# Table of band gap, effective electron mass and volume per atom for crystals that contain potassium

Below are band gap, effective electron mass and volume per atom of 14 crystals that contain potassium. All values were calculated with LDA using SIESTA.

```json
[
  {"crystal": "KNaNb2O6", "structure": "R3", "band gap (eV)": 2.0, "electron mass (mₑ)": 0.6, "volume per atom (Å³)": 12.150},
  {"crystal": "KBa2BrO6", "structure": "Fm-3m", "band gap (eV)": 1.4, "electron mass (mₑ)": 0.6, "volume per atom (Å³)": 14.323},
  {"crystal": "KHF2", "structure": "I4/mcm", "band gap (eV)": 7.3, "electron mass (mₑ)": 0.6, "volume per atom (Å³)": 12.064},
  {"crystal": "KYS2", "structure": "R-3m", "band gap (eV)": 2.0, "electron mass (mₑ)": 0.5, "volume per atom (Å³)": 24.178},
  {"crystal": "KYSe2", "structure": "R-3m", "band gap (eV)": 1.7, "electron mass (mₑ)": 0.5, "volume per atom (Å³)": 27.118},
  {"crystal": "KBaZrNbO6", "structure": "F-43m", "band gap (eV)": 2.2, "electron mass (mₑ)": 0.5, "volume per atom (Å³)": 13.398},
  {"crystal": "K4SiSnO6", "structure": "P2_1/m", "band gap (eV)": 2.9, "electron mass (mₑ)": 0.5, "volume per atom (Å³)": 14.965},
  {"crystal": "K2SiO3", "structure": "Cmcm", "band gap (eV)": 4.6, "electron mass (mₑ)": 0.4, "volume per atom (Å³)": 13.222},
  {"crystal": "K2SnO3", "structure": "Pnma", "band gap (eV)": 2.2, "electron mass (mₑ)": 0.4, "volume per atom (Å³)": 16.515},
  {"crystal": "K2BaS2", "structure": "P-3m1", "band gap (eV)": 2.8, "electron mass (mₑ)": 0.3, "volume per atom (Å³)": 30.390},
  {"crystal": "KNaLi2Te2", "structure": "Pmma", "band gap (eV)": 2.1, "electron mass (mₑ)": 0.2, "volume per atom (Å³)": 25.641},
  {"crystal": "KInTe2", "structure": "I4/mcm", "band gap (eV)": 0.8, "electron mass (mₑ)": 0.2, "volume per atom (Å³)": 31.713},
  {"crystal": "KBiS2", "structure": "R-3m", "band gap (eV)": 1.4, "electron mass (mₑ)": 0.2, "volume per atom (Å³)": 26.032},
  {"crystal": "K4Mg4SbAs3", "structure": "I4mm", "band gap (eV)": 1.2, "electron mass (mₑ)": 0.1, "volume per atom (Å³)": 26.457}
]
```

Where the volume per atom is larger, the effective electron mass is usually smaller. Compare KYS2 with K2SiO3: volume per atom 24.178 Å³ and 13.222 Å³, effective electron mass 0.5 mₑ and 0.4 mₑ. Here the larger volume per atom comes with the larger effective electron mass.